Calculated mean nearest-neighbour distance, band gap, ionisation energy and surface energy of films that contain sulfur

Table 1 lists the mean nearest-neighbour distance, band gap, ionisation energy and surface energy of 15 films that contain sulfur, calculated at the PBEsol level with VASP.

| crystal | crystal structure | film | mean nearest-neighbour distance (Å) | band gap (eV) | ionisation energy (eV) | surface energy (J/m²) |
|---|---|---|---|---|---|---|
| Mg3Te2S(11-20) | P3m1 | 4.4 Å | 2.548 | 2.66 | 5.80 | 0.30 |
| La2FeS2O2(010) | C2/m | 5.8 Å | 2.157 | 0.19 | 2.28 | 0.94 |
| ZnS(11-20) | wurtzite | 3.8 Å | 2.238 | 3.16 | 6.30 | 0.40 |
| KGdS2(11-20) | R-3m | 6.1 Å | 2.770 | 1.14 | 4.15 | 0.81 |
| CdHgSeS(11-20) | P3m1 | 4.2 Å | 2.478 | 1.81 | 5.78 | 0.21 |
| MgZn3SeS3(010) | Cm | 5.8 Å | 2.304 | 2.70 | 6.11 | 0.48 |
| MgZn2S3(11-20) | R3m | 7.7 Å | 2.291 | 2.83 | 6.22 | 0.50 |
| Sn2TeS(010) | Cm | 6.4 Å | 2.679 | 0.15 | 4.30 | 0.42 |
| MgZnSeS(11-20) | P3m1 | 8.0 Å | 2.365 | 2.59 | 6.13 | 0.45 |
| KSbS2(001) | C2/c | 8.8 Å | 2.604 | 1.19 | 4.58 | 0.19 |
| Sn2SeS(100) | Pmn2_1 | 4.1 Å | 2.664 | 0.81 | 4.86 | 0.30 |
| In2SeS(100) | Pmn2_1 | 6.1 Å | 2.496 | 0.67 | 5.42 | 0.59 |
| HfSnS4(110) | Imma | 7.7 Å | 2.439 | 0.91 | 6.18 | 0.45 |
| Sr2SO(11-20) | R-3m | 5.9 Å | 2.561 | 1.56 | 3.88 | 0.88 |
| Cd5Te4S(11-20) | R3m | 4.5 Å | 2.658 | 2.00 | 5.49 | 0.22 |

There is a clear tendency for the ionisation energy to be higher in crystals whose band gap is larger. For Sr2SO(11-20) and In2SeS(100), the trend does not hold: the band gap is 1.56 eV for Sr2SO(11-20) and 0.67 eV for In2SeS(100), whereas the ionisation energy is 3.88 eV and 5.42 eV, respectively, so the ionisation energy of Sr2SO(11-20) is lower. The band gap ranges from 0.15 eV for Sn2TeS(010) to 3.16 eV for ZnS(11-20). A mean band gap of 2.82 eV is found for the 4 crystals that contain zinc, and one of 1.19 eV for all others.